### Calculated Young's modulus and mean nearest-neighbour distance of crystals that contain phosphorus

In this example we computed the Young's modulus and mean nearest-neighbour distance of 9 crystals that contain phosphorus. Every calculation used r2SCAN and was run in GPAW.

```
crystal        structure  Young's modulus (GPa)  mean nearest-neighbour distance (Å)
LiLaCdP2            Pmmm                  93.59                                2.646
AlIn3P4            P-43m                  97.43                                2.451
Al2AsP             P-6m2                 103.90                                2.563
Ga3SbP2            I-4m2                 115.94                                2.438
Al2AsP            Pmn2_1                 120.96                                2.394
ZnBeGeSnP4           I-4                 133.64                                2.287
ZnGeP2             I-42d                 137.22                                2.342
GaP                 Pa-3                 150.58                                2.330
Rh2P        antifluorite                 225.72                                2.396
```

As a rule, a higher Young's modulus went along with a smaller mean nearest-neighbour distance in this table. The rule was a tendency, and it had exceptions. The trend did not hold for every pair. Rh2P had the higher Young's modulus (225.72 GPa against 133.64 GPa), yet its mean nearest-neighbour distance (2.396 Å) was larger than that of ZnBeGeSnP4 (2.287 Å).